# Results for crystals of space group R-3m: density, basal-plane product of resistivity and mean free path, Drude plasma energy and c-axis phonon-limited resistivity at 300 K

Values of density, basal-plane product of resistivity and mean free path, Drude plasma energy and c-axis phonon-limited resistivity at 300 K were calculated for 15 crystals of space group R-3m using PBEsol in the unnamed plane-wave code and are tabulated here.

```
crystal,density (g/cm³),basal-plane product of resistivity and mean free path (×10⁻¹⁶ Ω m²),Drude plasma energy (eV),c-axis phonon-limited resistivity at 300 K (μΩ cm)
ZrNiSi4,4.710,36.6,3.145,16
ScNbC2,5.858,26.2,3.328,21
PdIrO2,11.101,17.5,2.953,331
LaZrN2,7.528,13.1,5.480,17
Nb2AlC,6.404,12.3,4.486,32
ZrTaC2,10.472,10.8,6.058,14
TiW4,16.722,10.3,5.637,7
TiNbC2,6.534,10.0,5.800,16
NbW4,17.207,9.2,7.236,4
Li3Zn2,3.449,8.7,6.471,26
Au,19.210,8.3,8.679,3
W4Mo,17.676,7.7,7.767,5
Ti2AsC,5.794,7.4,4.404,152
Nb2Mo3,9.758,7.1,7.449,5
Ta2Nb3,12.107,5.3,7.346,20
```

Of the crystals in the table, Au has the highest density, at 19.210 g/cm³, and Li3Zn2 has the lowest density, at 3.449 g/cm³. In general, a higher c-axis phonon-limited resistivity at 300 K goes with a lower density in this table. Compare PdIrO2 and ZrNiSi4: the c-axis phonon-limited resistivity at 300 K is 331 μΩ cm for PdIrO2 and 16 μΩ cm for ZrNiSi4, so PdIrO2 has the higher c-axis phonon-limited resistivity at 300 K. Its density is nevertheless higher, at 11.101 g/cm³ against 4.710 g/cm³.